In the unnamed code, with r2SCAN, the band gap and mean nearest-neighbour distance were calculated for 10 crystals that contain selenium, and the table reports the results.

```
crystal	structure	band gap (eV)	mean nearest-neighbour distance (Å)
Zr2TeSe	Amm2	0.0	2.790
Zn2TeSe	P2	1.0	2.541
GaIn3Se4	Cmmm	0.0	2.875
In5CuSe8	F-43m	0.0	2.596
BeSe	zinc blende	3.1	2.235
Yb4Se3S	Pm-3m	0.0	2.881
ZrSe2	I-42d	1.9	2.539
Nb3Se4	P6_3/m	0.0	2.607
Cd3SeS2	I-4m2	1.3	2.568
Al2GaAg3Se6	C2	0.9	2.474
```

Taken over the whole table, a smaller mean nearest-neighbour distance is mostly found together with a larger band gap. The tendency does not hold for Cd3SeS2 and Al2GaAg3Se6. Of the two, Cd3SeS2 has the larger band gap (1.3 eV against 0.9 eV), while its mean nearest-neighbour distance is larger: 2.568 Å against 2.474 Å. Of all entries, Yb4Se3S shows the largest mean nearest-neighbour distance and BeSe the smallest, with 2.881 Å and 2.235 Å respectively.